## Crystals that contain sodium and their Young's modulus, maximum zone-centre phonon frequency without LO shift and minimum optical phonon frequency

For 8 crystals that contain sodium, we compute the Young's modulus, maximum zone-centre phonon frequency without LO shift and minimum optical phonon frequency with PET-OMat-S, using UPET, and collect the results in the table below. Unlike the other columns, the mean atomic mass is not a calculated result but follows from the formula.

```
crystal      structure  Young's modulus (GPa)  max. phonon at Γ, no LO shift (cm⁻¹)  mean atomic mass (u)  min. optical phonon at Γ (cm⁻¹)
Na6WSiO8            P2                   72.4                                821.61                  29.9                               72
Na2CoSiO4         C2/m                  200.8                                638.89                  24.6                              175
Na6LiAgS4         C2/m                   36.5                                500.17                  31.7                               59
NaInS2           I-42d                   26.7                                312.91                  50.5                               77
NaNi2      cubic Laves                  124.4                                292.68                  46.8                              136
NaCu2      cubic Laves                   73.1                                237.30                  50.0                              119
KNaTe           P4/nmm                   23.4                                180.61                  63.2                               59
Na3In            Fm-3m                   12.1                                141.24                  45.9                               79
```

Crystals with a higher Young's modulus tend to have a higher minimum optical phonon frequency as well. The trend breaks for Na6LiAgS4 and Na3In. Although the Young's modulus of Na6LiAgS4 is higher (36.5 GPa, compared with 12.1 GPa for Na3In), the minimum optical phonon frequency of Na6LiAgS4 is lower (59 cm⁻¹, compared with 79 cm⁻¹). These calculations cannot tell whether every crystal here can actually be made. Some exist only on paper.